This entry holds the maximum gap near the Fermi level and maximum atomic spin moment of 7 titanium vacancies in crystals that contain oxygen, as calculated with r2SCAN in the unnamed plane-wave code. The crystal structures had been relaxed with PBEsol before these calculations.

```
crystal    crystal structure                                      defect  max. gap near the Fermi level (eV)  max. spin moment of an atom (μB)
Ti2FeCuO6                 R3  Ti vacancy (site 1 of 2), cell of 39 atoms                               0.552                               3.9
HfTiO4                  P2_1                Ti vacancy, cell of 23 atoms                               2.019                               0.9
ZrTiO4                  P2/c                Ti vacancy, cell of 35 atoms                               2.209                               0.7
BaSrTi2O6               Pmm2                Ti vacancy, cell of 29 atoms                               1.845                               0.7
ZrHfTi2O8               C222                Ti vacancy, cell of 35 atoms                               1.567                               0.6
TiO2                I4_1/amd                Ti vacancy, cell of 29 atoms                               2.222                               0.5
SrTiO3              P6_3/mmc  Ti vacancy (site 1 of 2), cell of 29 atoms                               2.654                               0.5
```

There is a tendency for the maximum atomic spin moment to go down as the maximum gap near the Fermi level goes up, with some exceptions. The tendency does not hold for the Ti vacancy in HfTiO4 and the Ti vacancy in ZrHfTi2O8. Although the Ti vacancy in HfTiO4 has the larger maximum gap near the Fermi level, 2.019 eV compared with 1.567 eV, its maximum atomic spin moment of 0.9 μB is larger than the 0.6 μB of the Ti vacancy in ZrHfTi2O8. The maximum gap near the Fermi level is largest for the Ti vacancy in SrTiO3, with 2.654 eV, and smallest for the Ti vacancy in Ti2FeCuO6, with 0.552 eV.